## Distance to the site's neighbours and change in volume per atom of point defects in crystals that contain gallium

For 10 point defects in crystals that contain gallium, the table gives the distance to the site's neighbours and change in volume per atom as obtained from MACE-MPA-0+D3(BJ) calculations carried out with MACE.

| crystal | crystal structure | defect | mean distance to neighbours (Å) | change in volume (%) |
|---|---|---|---|---|
| ScAlGa2N4 | P-42m | Y-doped, cell of 32 atoms | 2.22 | 3.2 |
| Al2Ga2As3P | P3m1 | 16.7% Te | 2.69 | 3.1 |
| GaInSeS | P3m1 | 25% Sb | 2.68 | 2.8 |
| GaIn3Se4 | P3m1 | 25% Sb, −2% biaxial strain in the (0001) plane | 2.88 | 2.3 |
| GaInO3 | Cm | 8.33% N | 2.09 | 1.8 |
| AlGaIn2P4 | Pm | 12.5% Si | 2.49 | 0.9 |
| GaAlN2 | P3m1 | Ge-doped, cell of 32 atoms | 1.91 | 0.7 |
| GaInAs2 | R3m | Zn-doped, cell of 28 atoms | 2.44 | -1.7 |
| Al3GaIn2N6 | P31m | Ge-doped, cell of 36 atoms | 1.89 | -1.8 |
| GaN | wurtzite | 25% Si | 1.85 | -4.0 |

Of the crystals listed, Y-doped ScAlGa2N4 has the largest change in volume per atom, 3.2 %, and GaN with 25% Si the smallest, -4.0 %. If the crystals are compared in pairs, the one with the larger change in volume per atom mostly has the larger distance to the site's neighbours too. Y-doped ScAlGa2N4 and GaIn3Se4 with 25% Sb show that the rule can fail. The change in volume per atom is larger for Y-doped ScAlGa2N4 (3.2 %) than for GaIn3Se4 with 25% Sb (2.3 %), whereas the distance to the site's neighbours is smaller for Y-doped ScAlGa2N4 (2.22 Å) than for GaIn3Se4 with 25% Sb (2.88 Å).